**Gap between filled and empty levels and defect formation energy for a set of point defects in crystals that contain selenium**

For 12 point defects in crystals that contain selenium we computed the gap between filled and empty levels and defect formation energy at the r2SCAN level in VASP. The results are given in the following table.

```
crystal	crystal structure	defect	gap between filled and empty levels (eV)	defect formation energy (eV)
In5AgSe4S4	P-42m	In vacancy (next to 4 S), cell of 27 atoms	0.00	4.2
MgSe	rock salt	Mg vacancy, cell of 53 atoms	0.00	1.9
CdCu2GeSe4	I-42m	Ge-on-Cu antisite, cell of 32 atoms	0.00	2.3
Ge2Sb2Se5	–	Se vacancy (next to 3 Ge and 3 Sb), sheet, cell of 35 atoms	0.00	2.0
Cd2Hg2Te3Se	R3m	Cd vacancy (next to 4 Te), cell of 31 atoms	0.00	2.6
ZnGaAgSe3	Cm	Se-on-Ag antisite, cell of 36 atoms	0.00	2.0
Cd4HgTe4Se	Imm2	Hg-on-Cd antisite (next to 4 Te), cell of 30 atoms	0.51	0.8
Ga2HgSe4	I-4	Se-on-Ga antisite (site 2 of 2), cell of 35 atoms	0.60	3.6
Zn4Te2SeS	P-42m	Te-on-S antisite, cell of 32 atoms	1.56	0.6
Zn5CdSe3S3	P3m1	S-on-Se antisite (next to 3 Cd and 1 Zn), cell of 36 atoms	1.58	-0.3
ZnSe	R3m	Se vacancy (site 4 of 4), cell of 31 atoms	1.91	3.9
Zn3SeS2	P3m1	Se vacancy (site 2 of 2), cell of 35 atoms	1.99	3.7
```

In this table there is no clear relation between the gap between filled and empty levels and the defect formation energy. The highest defect formation energy in the table belongs to the In vacancy in In5AgSe4S4 (4.2 eV), and the lowest to the S-on-Se antisite in Zn5CdSe3S3 (−0.3 eV). If we take only the 4 crystals that contain cadmium, the mean defect formation energy is 1.4 eV. For the rest it is 2.7 eV. The energies below are for neutral defects, with the pure elements as the reference for atoms added or removed.